**Calculated mean nearest-neighbour distance and formation energy of crystals that contain silver**

The mean nearest-neighbour distance and formation energy shown here for 9 crystals that contain silver are calculated values. SevenNet 0.13.0 was used, with SevenNet-0 as the method.

| crystal | structure | mean nearest-neighbour distance (Å) | formation energy (eV/atom) |
|---|---|---|---|
| TiAg3 | Cu3Au type | 2.92 | 0.08 |
| InNiAg | P3m1 | 2.70 | 0.01 |
| InAgSeS | I2_12_12_1 | 2.57 | −0.43 |
| GaAgSeS | I2_12_12_1 | 2.43 | −0.48 |
| BaAg2AsP | I4mm | 2.70 | −0.53 |
| AgAsO3 | C2/c | 1.83 | −0.86 |
| YAgSO | I-4m2 | 2.51 | −1.53 |
| NaAgH2F4 | C2/m | 1.45 | −1.78 |
| K2AgF4 | Cmmm | 2.32 | −2.01 |

Crystals with a larger mean nearest-neighbour distance tend to have a higher formation energy as well. BaAg2AsP and InAgSeS go against this. Although the mean nearest-neighbour distance of BaAg2AsP (2.70 Å) is larger than that of InAgSeS (2.57 Å), a lower formation energy is obtained for BaAg2AsP: −0.53 eV/atom against −0.43 eV/atom.

Not all of these crystals are necessarily possible to make. Calculations of this kind cannot show this, and some of the crystals exist only on paper.